The values in the table are the surface energy, work function and mean nearest-neighbour distance of 16 films with (100) faces that contain silicon, each calculated with LDA in CP2K.

```json
[
  {"crystal": "NaAlSi(100)", "crystal structure": "P4/nmm", "film": "6.2 Å", "surface energy (J/m²)": 0.826, "work function (eV)": 3.942, "mean nearest-neighbour distance (Å)": 2.673},
  {"crystal": "Zr3Si2(100)", "crystal structure": "P4/mbm", "film": "10.7 Å", "surface energy (J/m²)": 2.613, "work function (eV)": 3.863, "mean nearest-neighbour distance (Å)": 2.593},
  {"crystal": "Ti2SiGe(100)", "crystal structure": "C2/m", "film": "4.3 Å", "surface energy (J/m²)": 1.228, "work function (eV)": 3.889, "mean nearest-neighbour distance (Å)": 2.589},
  {"crystal": "MoSiGe(100)", "crystal structure": "I4mm", "film": "11.4 Å", "surface energy (J/m²)": 2.720, "work function (eV)": 5.002, "mean nearest-neighbour distance (Å)": 2.570},
  {"crystal": "Ti2SiGe3(100)", "crystal structure": "C2", "film": "4.3 Å", "surface energy (J/m²)": 1.546, "work function (eV)": 4.577, "mean nearest-neighbour distance (Å)": 2.522},
  {"crystal": "ZrTiSi3Ge(100)", "crystal structure": "C2", "film": "4.3 Å", "surface energy (J/m²)": 1.714, "work function (eV)": 4.275, "mean nearest-neighbour distance (Å)": 2.473},
  {"crystal": "ZrTiSi2(100)", "crystal structure": "Pmn2_1", "film": "7.4 Å", "surface energy (J/m²)": 2.213, "work function (eV)": 3.993, "mean nearest-neighbour distance (Å)": 2.470},
  {"crystal": "ZrCuSiAs(100)", "crystal structure": "P4/nmm", "film": "7.3 Å", "surface energy (J/m²)": 1.942, "work function (eV)": 4.825, "mean nearest-neighbour distance (Å)": 2.466},
  {"crystal": "TiSi(100)", "crystal structure": "Pnma", "film": "9.7 Å", "surface energy (J/m²)": 2.768, "work function (eV)": 3.138, "mean nearest-neighbour distance (Å)": 2.422},
  {"crystal": "TiSi2(100)", "crystal structure": "Cmcm", "film": "3.5 Å", "surface energy (J/m²)": 2.480, "work function (eV)": 4.577, "mean nearest-neighbour distance (Å)": 2.402},
  {"crystal": "TiNiSi2(100)", "crystal structure": "Pmn2_1", "film": "7.6 Å", "surface energy (J/m²)": 1.780, "work function (eV)": 4.468, "mean nearest-neighbour distance (Å)": 2.351},
  {"crystal": "TiCoSi(100)", "crystal structure": "Pnma", "film": "12.1 Å", "surface energy (J/m²)": 3.129, "work function (eV)": 4.935, "mean nearest-neighbour distance (Å)": 2.306},
  {"crystal": "ZrCo2Si2(100)", "crystal structure": "I4/mmm", "film": "7.4 Å", "surface energy (J/m²)": 3.055, "work function (eV)": 4.791, "mean nearest-neighbour distance (Å)": 2.303},
  {"crystal": "CoNi2Si6(100)", "crystal structure": "Immm", "film": "7.6 Å", "surface energy (J/m²)": 1.759, "work function (eV)": 5.102, "mean nearest-neighbour distance (Å)": 2.283},
  {"crystal": "CoNiSi4(100)", "crystal structure": "P4/nmm", "film": "7.5 Å", "surface energy (J/m²)": 1.878, "work function (eV)": 5.168, "mean nearest-neighbour distance (Å)": 2.274},
  {"crystal": "Co3Ni2Si10(100)", "crystal structure": "C2/m", "film": "10.9 Å", "surface energy (J/m²)": 2.253, "work function (eV)": 5.071, "mean nearest-neighbour distance (Å)": 2.252}
]
```

Where the mean nearest-neighbour distance was larger, the work function was usually smaller. One exception was MoSiGe(100) compared with TiNiSi2(100). Its mean nearest-neighbour distance was larger, at 2.570 Å versus 2.351 Å, but its work function, at 5.002 eV, was larger than the 4.468 eV of TiNiSi2(100). No crystal in the table exceeded the work function of CoNiSi4(100), which came to 5.168 eV, and none fell below the 3.138 eV of TiSi(100). For the 5 crystals that contain cobalt, the average work function was 5.013 eV. The remaining crystals averaged 4.232 eV.